Calculations with PBEsol in Quantum ESPRESSO gave the minimum direct gap, volume per atom and formation energy of the 8 crystals of space group Cmcm listed here. Mean atomic masses were taken from the composition given by each formula and were not part of the calculated results.

| crystal | minimum direct gap (eV) | mean atomic mass (u) | volume per atom (Å³) | formation energy (eV/atom) |
|---|---|---|---|---|
| MgHf2O5 | 4.86 | 57.7 | 13.20 | -3.4003 |
| KTaO3 | 4.16 | 53.6 | 19.73 | -2.5021 |
| SrZrO3 | 3.57 | 45.4 | 13.71 | -3.3964 |
| NaNbO3 | 1.81 | 32.8 | 11.81 | -2.5729 |
| CsCuO | 1.11 | 70.8 | 25.24 | -0.9885 |
| Ca3VN3 | 1.01 | 30.5 | 15.49 | -1.1814 |
| TaVO5 | 1.01 | 44.6 | 15.86 | -2.4812 |
| Ag2SiO3 | 0.97 | 48.6 | 14.21 | -1.4010 |

A larger volume per atom mostly went together with a higher formation energy. An exception was KTaO3: its volume per atom of 19.73 Å³ was larger than the 15.49 Å³ of Ca3VN3, yet its formation energy, -2.5021 eV/atom, was lower than that of Ca3VN3, -1.1814 eV/atom.